### Band gaps of crystals of three elements

Using the unnamed code, the band gaps were calculated at the B3LYP level for 14 crystals of three elements, and the values are summarised in the following table. Unlike the other columns, the mean atomic mass is obtained from the formula rather than from the calculations.

| crystal | mean atomic mass (u) | band gap (eV) |
|---|---|---|
| Cs2HfI6 (Fm-3m) | 133.97 | 3.4 |
| CsPbBr3 (cubic perovskite) | 115.96 | 2.6 |
| CsPbCl3 (cubic perovskite) | 89.29 | 3.1 |
| TlCdF3 (cubic perovskite) | 74.76 | 5.8 |
| CsCdCl3 (cubic perovskite) | 70.33 | 3.4 |
| BaSnO3 (cubic perovskite) | 60.81 | 2.9 |
| CsCdF3 (cubic perovskite) | 60.46 | 5.5 |
| BaZrO3 (cubic perovskite) | 55.31 | 5.1 |
| K2PtCl6 (Fm-3m) | 54.00 | 3.5 |
| CsCaF3 (cubic perovskite) | 46.00 | 9.3 |
| RbZnF3 (cubic perovskite) | 41.57 | 6.5 |
| CdAl2O4 (spinel) | 32.91 | 4.9 |
| SrMgF4 (Cmc2_1) | 31.32 | 9.3 |
| ZnAl2O4 (spinel) | 26.19 | 6.3 |

In general, the band gap tends to be smaller where the mean atomic mass is higher. The comparison of TlCdF3 with K2PtCl6 runs counter to this trend. Although TlCdF3 has the higher mean atomic mass of the two (74.76 u against 54.00 u), its band gap is larger (5.8 eV against 3.5 eV). The mean band gap is 7.3 eV for the 5 crystals that contain fluorine and 3.9 eV for those that do not.